Calculated electron affinity and surface energy for films with (110) faces

Below are 13 films with (110) faces with their electron affinity and surface energy, all computed at the PBE level using GPAW.

| crystal | crystal structure | film | electron affinity (eV) | surface energy (J/m²) |
|---|---|---|---|---|
| HgSe(110) | zinc blende | 20.0 Å | 5.238 | 0.15 |
| InN(110) | zinc blende | 10.7 Å | 4.799 | 1.27 |
| CdSe(110) | zinc blende | 8.7 Å | 4.373 | 0.26 |
| LiPS3(110) | C2/m | 5.6 Å | 4.337 | 0.05 |
| SiS2(110) | I-42d | 13.4 Å | 4.311 | 0.56 |
| InBi(110) | zinc blende | 9.7 Å | 3.970 | 0.26 |
| PbSnS2(110) | Pmc2_1 | 14.8 Å | 3.424 | 0.26 |
| SrTe(110) | rock salt | 4.8 Å | 2.407 | 0.46 |
| Li2S(110) | antifluorite | 6.0 Å | 2.143 | 0.52 |
| NaCl(110) | rock salt | 8.0 Å | 2.038 | 0.31 |
| KI(110) | CsCl type | 12.3 Å | 1.986 | 0.12 |
| RbNaHI(110) | P4mm | 6.1 Å | 1.388 | 0.07 |
| NaH(110) | rock salt | 6.8 Å | 1.363 | 0.45 |

The highest surface energy in the table belongs to InN(110) (1.27 J/m²), the lowest to LiPS3(110) (0.05 J/m²). In this table, electron affinity and surface energy show no clear relation. The electron affinity of LiPS3(110) is 4.337 eV and that of SiS2(110) is 4.311 eV, nearly equal, but the surface energies differ clearly, 0.05 J/m² versus 0.56 J/m².